# Results for crystals of space group P6_3mc: elastic constant C33, Young's modulus, elastic constant C12 and maximum zone-centre phonon frequency without LO shift

Listed below are the elastic constant C33, Young's modulus, elastic constant C12 and maximum zone-centre phonon frequency without LO shift of 10 crystals of space group P6_3mc, each computed at the PET-MAD-S 1.6+D3(BJ) level with UPET. The calculations say nothing about whether each of these crystals can be prepared. Some have only been proposed in theory.

| crystal | C33 (GPa) | Young's modulus (GPa) | C12 (GPa) | max. phonon at Γ, no LO shift (cm⁻¹) |
|---|---|---|---|---|
| GaInSe2 | 39.87 | 43 | 23.8 | 268.8 |
| MoPBr | 68.58 | 82 | 33.0 | 388.9 |
| CaAlBiO | 89.30 | 84 | 40.0 | 752.9 |
| LaTeCl | 67.29 | 48 | 40.7 | 182.4 |
| CaAlSbO | 101.25 | 93 | 43.1 | 774.6 |
| CaAlAsO | 120.88 | 119 | 48.6 | 808.4 |
| WAsBr | 48.08 | 58 | 51.4 | 288.6 |
| ZrSiC2 | 274.38 | 186 | 88.6 | 873.8 |
| HfSiC2 | 290.73 | 200 | 99.2 | 898.5 |
| TiSiC2 | 271.56 | 240 | 115.5 | 849.6 |

Crystals with a higher elastic constant C33 generally had a higher maximum zone-centre phonon frequency without LO shift, although the trend was not strict. The trend was broken by LaTeCl and GaInSe2: although the elastic constant C33 was higher for LaTeCl (67.29 GPa) than for GaInSe2 (39.87 GPa), the maximum zone-centre phonon frequency without LO shift of LaTeCl was lower, at 182.4 cm⁻¹ against 268.8 cm⁻¹. A mean maximum zone-centre phonon frequency without LO shift of 874.0 cm⁻¹ was found for the 3 crystals that contain silicon, against 494.9 cm⁻¹ for the others.